Formation energy and band gap of crystals that contain bismuth

The table gives formation energy and band gap for 10 crystals that contain bismuth, calculated with LDA in Quantum ESPRESSO 7.5.

| crystal | formation energy (eV/atom) | band gap (eV) |
|---|---|---|
| NaBiF4 (R-3m) | −2.72 | 4.467 |
| LiBiF4 (R-3m) | −2.68 | 4.179 |
| CaMg2BiN (P4/mmm) | −0.88 | 0.000 |
| AgBiO2 (P4mm) | −0.75 | 0.000 |
| K2SnBiAsS6 (P3) | −0.72 | 1.275 |
| Li2TaBiN4 (C2/m) | −0.47 | 0.000 |
| AlNi2Bi (Pmn2_1) | −0.22 | 0.000 |
| GeBiSbSe4 (R3m) | −0.08 | 0.000 |
| AlInBiP (Pm) | −0.07 | 0.000 |
| SnPbBi2 (P-6m2) | 0.16 | 0.000 |

Crystals with a larger band gap mostly have a lower formation energy. The tendency fails for K2SnBiAsS6 and CaMg2BiN: band gap 1.275 eV against 0.000 eV, formation energy −0.72 eV/atom against −0.88 eV/atom. The crystal with the larger band gap, K2SnBiAsS6, has the higher formation energy. SnPbBi2 has the highest formation energy in the table, 0.16 eV/atom. The lowest belongs to NaBiF4, with −2.72 eV/atom.